**Mean nearest-neighbour distance, density, formation energy and minimum optical phonon frequency of crystals of space group Fm-3m**

The following table covers 11 crystals of space group Fm-3m and gives their mean nearest-neighbour distance, density, formation energy and minimum optical phonon frequency as calculated with MACE-MPA-0 in MACE.

```
crystal,mean nearest-neighbour distance (Å),density (g/cm³),formation energy (eV/atom),min. optical phonon at Γ (cm⁻¹)
CuAg7,2.9076,9.8,0.05,49.43
AlRu3,2.6249,9.8,-0.04,73.33
MnFeNi6,2.5167,8.5,-0.11,136.99
Ni3Pd,2.5119,9.6,0.12,157.09
PaBa2YO6,2.3798,6.6,-3.49,-140.96
Sr2NbAuO6,2.1911,6.6,-2.17,-181.49
NaNdTa2O6,2.1738,8.0,-2.82,-167.02
Ba2AlSbO6,2.1727,6.6,-2.57,134.01
KCa2OsO6,2.1561,4.4,-1.73,-254.06
K2NbRuO6,2.1496,4.8,-1.96,151.62
CaGe2PbO6,2.0909,7.0,-1.87,-160.12
```

Splitting the table, the 7 crystals that contain oxygen give a mean density of 6.3 g/cm³, the remaining ones 9.4 g/cm³. Crystals with a higher density mostly have a larger mean nearest-neighbour distance as well. One exception is NaNdTa2O6 compared with PaBa2YO6. Its density is higher (8.0 g/cm³ against 6.6 g/cm³), while its mean nearest-neighbour distance is smaller (2.1738 Å against 2.3798 Å). The table lists imaginary phonon frequencies as negative values. Any such value shows that the structure is unstable in the form given here. Some of these crystals exist only on paper, and calculations of this kind do not show whether all of them can be made.